## Films with (11-20) faces: ionisation energy, electron affinity and minimum direct gap

Each row gives ionisation energy, electron affinity and minimum direct gap for one of 18 films with (11-20) faces. The values come from PBE calculations in SIESTA. Before these calculations, all structures had been relaxed with PBEsol.

| crystal | crystal structure | film | ionisation energy (eV) | electron affinity (eV) | minimum direct gap (eV) |
|---|---|---|---|---|---|
| In2AsP(11-20) | P3m1 | 8.4 Å | 5.17 | 3.70 | 1.5 |
| GeSn(11-20) | P3m1 | 6.5 Å, H-capped | 4.62 | 3.55 | 1.2 |
| Sc2Tl5Bi3Te10(11-20) | – | 11 Å, Sc at the surface | 4.43 | 3.94 | 0.8 |
| Sc2O3(11-20) | P-3m1 | 10.1 Å | 4.70 | 1.52 | 3.2 |
| AlH3(11-20) | R-3c | 8.8 Å | 6.47 | 4.30 | 2.6 |
| GaInAs2(11-20) | R3m | 6.2 Å | 4.89 | 4.53 | 0.7 |
| Pb5SeS4(11-20) | R-3m | 8.4 Å | 4.49 | 3.25 | 1.3 |
| NaS(11-20) | P6_3/mmc | 8.9 Å | 3.77 | 2.31 | 1.5 |
| In3SbAsP(11-20) | P3m1 | 4.4 Å | 4.95 | 3.34 | 1.8 |
| MgCd3Te2S2(11-20) | R3m | 8.7 Å | 5.57 | 3.80 | 1.8 |
| AlGa2Sb2P(11-20) | P3m1 | 8.4 Å | 4.72 | 3.90 | 1.1 |
| ZnCdTe2(11-20) | R3m | 8.9 Å | 5.18 | 3.27 | 1.9 |
| ZnS(11-20) | P6_3mc | 9.5 Å | 6.17 | 3.16 | 3.0 |
| Ga2SbAs(11-20) | R3m | 8.3 Å | 4.60 | 3.73 | 1.1 |
| MgZnTe2(11-20) | R3m | 8.8 Å | 5.47 | 3.05 | 2.4 |
| LiTaO3(11-20) | R3c | 10.3 Å | 6.69 | 3.27 | 3.4 |
| Al4GaSb4P(11-20) | R3m | 8.5 Å | 4.75 | 3.98 | 1.2 |
| MgGaInO4(11-20) | R3m | 6.7 Å | 5.94 | 4.08 | 1.9 |

Crystals with a higher ionisation energy mostly have a larger minimum direct gap as well. Compare GaInAs2(11-20) with NaS(11-20). The ionisation energy is 4.89 eV for GaInAs2(11-20) and 3.77 eV for NaS(11-20). The minimum direct gap is 0.7 eV for GaInAs2(11-20) and 1.5 eV for NaS(11-20), so GaInAs2(11-20) has the smaller minimum direct gap despite its higher ionisation energy. Another case is MgCd3Te2S2(11-20) compared with Sc2O3(11-20). MgCd3Te2S2(11-20) has the higher ionisation energy of the two, 5.57 eV, while Sc2O3(11-20) has 4.70 eV. However, the minimum direct gap of MgCd3Te2S2(11-20) is 1.8 eV, which is smaller than the value for Sc2O3(11-20), 3.2 eV. Splitting the table, the 3 crystals that contain oxygen average 5.78 eV in ionisation energy. The others average 5.02 eV. The ionisation energy ranges from 3.77 eV for NaS(11-20) to 6.69 eV for LiTaO3(11-20).